# Computed lattice parameter c, mean nearest-neighbour distance and minimum direct gap for crystals of space group Cm that contain selenium

Using VASP at the AM05 level, the lattice parameter c, mean nearest-neighbour distance and minimum direct gap were worked out for 8 crystals of space group Cm that contain selenium, as the table shows. The column of mean atomic masses derived from the formulas, not from the calculations.

```
crystal       mean atomic mass (u)    c (Å)  mean nearest-neighbour distance (Å)  minimum direct gap (eV)
TiSn3Se2S6                   62.86   7.2163                                2.504                      0.3
K2Na3Ag3Se4                  65.56   9.7225                                2.741                      1.0
AlGaSe3                      66.72   7.3720                                2.442                      1.0
HfSn3Se2S6                   73.74   7.3478                                2.568                      0.5
Sc2Sn2Se5                    80.24   8.8530                                2.702                      1.0
Cd4Se3S                      89.83   7.4128                                2.594                      0.7
Na3Tl2Ag3Se4                 93.10   9.1903                                2.717                      1.2
SnPb2SeS2                   112.70  10.2695                                2.879                      0.2
```

At one end of the range was SnPb2SeS2, with a lattice parameter c of 10.2695 Å. At the other was TiSn3Se2S6, with 7.2163 Å. Crystals with a larger lattice parameter c mostly had a larger mean nearest-neighbour distance as well. A counterexample came from AlGaSe3 and TiSn3Se2S6: with 7.3720 Å the lattice parameter c of AlGaSe3 was larger than the 7.2163 Å of TiSn3Se2S6, but its mean nearest-neighbour distance of 2.442 Å was smaller than 2.504 Å.